**Crystals of space group Fm-3m that contain oxygen: lattice parameter a and density**

For 9 crystals of space group Fm-3m that contain oxygen we have calculated the lattice parameter a and density with PET-OMat-S, using UPET, and the results are collected in the following table. Unlike the other columns, the mean atomic mass is not calculated but simply read off from the formula.

```
crystal    a (Å)  mean atomic mass (u)  density (g/cm³)
KBaTa2O6    8.16                  63.4            7.750
Sr2FeWO6    8.03                  51.1            6.551
SrRu2PbO6   7.96                  59.3            7.804
La2VMnO6    7.94                  48.0            6.367
Li2NbVO6    7.73                  25.4            3.651
La2AlFeO6   7.66                  45.7            6.758
Y2MnFeO6    7.62                  38.5            5.780
Y2AlFeO6    7.49                  35.7            5.644
Sc2AlFeO6   7.37                  26.9            4.457
```

The lattice parameter a ranges from 7.37 Å for Sc2AlFeO6 up to 8.16 Å for KBaTa2O6. In most cases, a crystal with a larger lattice parameter a also has a higher mean atomic mass, though this should be read as a tendency rather than a strict rule. Li2NbVO6 is one case that doesn't fit. Its lattice parameter a of 7.73 Å is larger than the 7.62 Å of Y2MnFeO6. Its mean atomic mass of 25.4 u is lower than the 38.5 u of Y2MnFeO6. For the 3 crystals that contain aluminium, the mean lattice parameter a is 7.51 Å, and for all the others it is 7.91 Å.